Density of states near the Fermi level and mean nearest-neighbour distance across crystals of three elements

The table lists density of states near the Fermi level and mean nearest-neighbour distance for 12 crystals of three elements. We compute every value with AM05, running VASP 6.6.1.

```
crystal                    DOS within 0.2 eV of the Fermi level (states/eV per atom)  mean nearest-neighbour distance (Å)
Mg4GaRe (F-43m)                                                                0.938                                 2.81
NiRuSi4 (P4/mmm)                                                               0.344                                 2.35
TaV3C4 (Pm-3m)                                                                 0.535                                 2.11
In5Sb4As (R3m)                                                                 0.047                                 2.77
GaSb3N4 (P-43m)                                                                0.459                                 2.10
Hf4CN3 (Cmmm)                                                                  0.264                                 2.25
Sc2CO (P-6m2)                                                                  0.076                                 2.18
Hf4CN3 (I4/mmm)                                                                0.258                                 2.24
Y3Zn2Cu (P4/mmm)                                                               0.993                                 3.01
FeRuSi4 (P4/mmm)                                                               0.568                                 2.31
SrTaO3 (cubic perovskite)                                                      0.225                                 2.18
AlCuAu2 (I-4m2)                                                                0.245                                 2.69
```

Mean nearest-neighbour distance goes up and down with no clear relation to density of states near the Fermi level in these crystals. If we scan the density of states near the Fermi level column, Y3Zn2Cu comes out on top and In5Sb4As ends up at the bottom.